**The maximum zone-centre phonon frequency without LO shift, minimum optical phonon frequency and c-axis Drude plasma energy of crystals of two elements from calculation**

For each of 11 crystals of two elements, the table gives the maximum zone-centre phonon frequency without LO shift, minimum optical phonon frequency and c-axis Drude plasma energy as calculated with r2SCAN in VASP.

| crystal | structure | max. phonon at Γ, no LO shift (cm⁻¹) | min. optical phonon at Γ (cm⁻¹) | c-axis Drude plasma energy (eV) |
|---|---|---|---|---|
| SrGa2 | P6/mmm | 220 | 72.0 | 2.7 |
| In2Co | P4/mmm | 231 | 80.0 | 4.2 |
| NbPt2 | I4/mmm | 172 | 107.8 | 4.8 |
| YB2 | P6/mmm | 614 | 351.8 | 4.8 |
| Ti2N | rutile | 641 | 77.5 | 5.2 |
| TaAl | P4/mmm | 311 | 225.5 | 6.7 |
| WP | WC type | 404 | 395.1 | 6.7 |
| MgB2 | P6/mmm | 708 | 342.5 | 6.9 |
| CuSn | NiAs type | 230 | 109.3 | 7.7 |
| ReB2 | P6_3/mmc | 800 | 153.1 | 8.5 |
| TaB2 | P6/mmm | 812 | 407.2 | 9.6 |

Of the crystals in the table, TaB2 has the highest c-axis Drude plasma energy, at 9.6 eV, and SrGa2 has the lowest c-axis Drude plasma energy, at 2.7 eV. The maximum zone-centre phonon frequency without LO shift and the c-axis Drude plasma energy tend to move together in this set: crystals with a higher maximum zone-centre phonon frequency without LO shift usually have a higher c-axis Drude plasma energy. Against this trend, YB2 has a c-axis Drude plasma energy of 4.8 eV, which is lower than the 7.7 eV of CuSn, although its maximum zone-centre phonon frequency without LO shift of 614 cm⁻¹ is higher than the 230 cm⁻¹ of CuSn.